Below are 7 single layers that contain iodine with their band gap and electron affinity. All values were calculated with HSE06 using VASP. Relaxation of the structures was done first, with PBE.

```json
[
  {"crystal": "ZnHgI4", "band gap (eV)": 2.946, "electron affinity (eV)": 4.018},
  {"crystal": "GeI2", "band gap (eV)": 2.812, "electron affinity (eV)": 3.688},
  {"crystal": "SnI2", "band gap (eV)": 2.727, "electron affinity (eV)": 3.785},
  {"crystal": "MgI2", "band gap (eV)": 4.614, "electron affinity (eV)": 2.548},
  {"crystal": "PbI2", "band gap (eV)": 3.275, "electron affinity (eV)": 3.786},
  {"crystal": "In2ICl", "band gap (eV)": 2.645, "electron affinity (eV)": 2.541},
  {"crystal": "MgSnI6", "band gap (eV)": 1.807, "electron affinity (eV)": 5.309}
]
```

Of all entries, MgSnI6 has the largest electron affinity, at 5.309 eV, and In2ICl the smallest, at 2.541 eV. Band gap does not follow electron affinity in any clear way across these crystals. Compare MgI2 and In2ICl: electron affinity 2.548 eV and 2.541 eV, band gap 4.614 eV and 2.645 eV. Similar in one, clearly apart in the other.